Density, formation energy and mean nearest-neighbour distance of crystals that contain gallium

The table lists the density, formation energy and mean nearest-neighbour distance of 19 crystals that contain gallium, all calculated with PET-OMat-S in UPET 0.3.1.

\begin{tabular}{lrrrr}
\hline
crystal & structure & density (g/cm³) & formation energy (eV/atom) & mean nearest-neighbour distance (Å) \\
\hline
GaIrRe6 & P4/mmm & 19.18 & 0.10 & 2.746 \\
GaOs3 & P6\_3/mmc & 18.33 & 0.38 & 2.696 \\
MnGaCo2 & Heusler & 8.74 & -0.25 & 2.464 \\
MnGa2Fe & P4/mmm & 7.92 & -0.10 & 2.625 \\
GaCuSn & I4mm & 7.38 & 0.08 & 2.733 \\
Al3Ga2Ni5 & P4/mmm & 7.03 & -0.53 & 2.506 \\
Al3GaCo4 & Im-3m & 6.87 & -0.52 & 2.475 \\
TiGa2 & P6/mmm & 6.49 & -0.28 & 2.648 \\
GaMo4Se4S4 & Cm & 5.95 & -0.67 & 2.386 \\
ScGaIn2N4 & P-42m & 5.69 & -0.48 & 2.062 \\
Ti2Ga & P6\_3/mmc & 5.65 & -0.41 & 2.655 \\
LiGa3 & Cu3Au type & 5.30 & -0.18 & 2.882 \\
Al2GaN3 & P-3m1 & 5.18 & -0.85 & 2.062 \\
AlGa2In2Sb5 & C222\_1 & 5.12 & -0.12 & 2.742 \\
GaInTeS & Pm & 4.64 & -0.39 & 2.553 \\
AlGa2As3 & Imm2 & 4.56 & -0.38 & 2.485 \\
TiAl2GaSb2As2 & P-4m2 & 4.31 & -0.20 & 2.586 \\
Ga6AsP5 & Pmm2 & 4.21 & -0.40 & 2.391 \\
CaGa2S4 & Cccm & 3.22 & -1.11 & 2.397 \\
\hline
\end{tabular}

The table shows a tendency for the formation energy to increase along with the mean nearest-neighbour distance. Compare Ti2Ga with MnGaCo2: the mean nearest-neighbour distance of Ti2Ga, 2.655 Å, exceeds that of MnGaCo2, 2.464 Å, yet the formation energy of Ti2Ga, -0.41 eV/atom, is lower than the -0.25 eV/atom of MnGaCo2.